Listed below are 9 crystals that contain copper together with their elastic constant C13, minimum direct gap and elastic constant C12. Each value is the result of an HSE06 calculation performed in VASP 6.6.1.

```
crystal            C13 (GPa)  minimum direct gap (eV)  C12 (GPa)
AlCuTe2 (I-42d)        44.29                    2.196       39.3
Y2CuAgO4 (P-6m2)       79.07                    3.894       61.9
ScCuSe2 (R-3m)         43.47                    2.725       26.0
CuScO2 (R-3m)          97.38                    3.707       70.7
Al2CuAgO4 (P-6m2)      74.78                    3.460       83.7
Sc2CuAgO4 (P-6m2)      87.09                    3.638       68.3
ScCuS2 (R-3m)          52.16                    3.225       33.1
Ga2CuAgO4 (P-6m2)      87.34                    3.083       91.6
AlCuSe2 (I-42d)        58.32                    2.298       58.2
```

In general, the elastic constant C12 is higher where the elastic constant C13 is higher, with some exceptions. Not every pair follows the trend, however. Sc2CuAgO4 has a higher elastic constant C13 than Al2CuAgO4, with 87.09 GPa compared with 74.78 GPa, but its elastic constant C12 of 68.3 GPa is lower than the 83.7 GPa of Al2CuAgO4. The elastic constant C12 ranges from 26.0 GPa for ScCuSe2 to 91.6 GPa for Ga2CuAgO4. Dividing the table into the 5 crystals that contain oxygen and the remainder gives mean elastic constants C12 of 75.2 GPa and 39.1 GPa, respectively.